Listed here are 9 crystals of space group Cmmm that contain oxygen together with their density, formation energy and mean nearest-neighbour distance. The calculations used SevenNet-0+D3(BJ) as implemented in SevenNet. Only the mean atomic mass is not calculated. It is fixed by the formula.

| crystal | density (g/cm³) | formation energy (eV/atom) | mean atomic mass (u) | mean nearest-neighbour distance (Å) |
|---|---|---|---|---|
| Si3CO8 | 4.1 | −1.852 | 18.69 | 1.64 |
| SnSiO4 | 5.8 | −2.164 | 35.13 | 1.85 |
| Ta2O5 | 7.5 | −2.870 | 63.13 | 1.94 |
| Nb2O5 | 4.4 | −2.518 | 37.97 | 1.96 |
| LiLa4AuO8 | 7.5 | −2.721 | 63.40 | 2.10 |
| LiLa4AgO8 | 6.9 | −2.715 | 57.03 | 2.10 |
| LiLa4CuO8 | 6.9 | −2.896 | 53.87 | 2.12 |
| Zr3PbO8 | 6.3 | −2.749 | 50.74 | 2.12 |
| BaSrZr2O6 | 5.7 | −3.337 | 50.34 | 2.24 |

Crystals with a higher mean atomic mass mostly have a higher density as well. The trend does not hold for Nb2O5 and SnSiO4. Although the mean atomic mass of Nb2O5 is higher (37.97 u versus 35.13 u), its density is lower (4.4 g/cm³ versus 5.8 g/cm³). More space per atom accounts for the difference. With 14.27 Å³ per atom against 10.08 Å³ for SnSiO4, Nb2O5 ends up less dense, although its atoms are heavier. The 3 crystals that contain lanthanum have a mean density of 7.1 g/cm³, the others one of 5.6 g/cm³.